The density of states near the Fermi level and work function of films that contain silicon

We calculated the density of states near the Fermi level and work function of 8 films that contain silicon with LDA, using SIESTA 5.4.2, and collect the results here. The structures used here come from an earlier relaxation with r2SCAN.

```
crystal,crystal structure,film,DOS within 0.2 eV of the Fermi level (states/eV per atom),work function (eV)
RuMoSi(110),half-Heusler,4.1 Å,0.944,4.48
ZrCuSiP(100),P4/nmm,7.1 Å,0.468,4.77
TiTaSi4(010),Amm2,7.1 Å,0.466,4.68
NiSi(100),Pmmn,5.9 Å,0.375,4.95
NiPt3Si4(010),P2_1/m,8.8 Å,0.368,4.99
PdPtSi2(010),P2_1/m,7.1 Å,0.351,4.92
Ni2SiGe(001),P2_1/m,17.0 Å,0.350,4.57
Ni2Si(111),antifluorite,6.1 Å,0.322,4.50
```

The density of states near the Fermi level and the work function do not show any clear connection across these crystals. Of all the crystals listed, RuMoSi(110) has the highest density of states near the Fermi level (0.944 states/eV per atom) and Ni2Si(111) the lowest (0.322 states/eV per atom).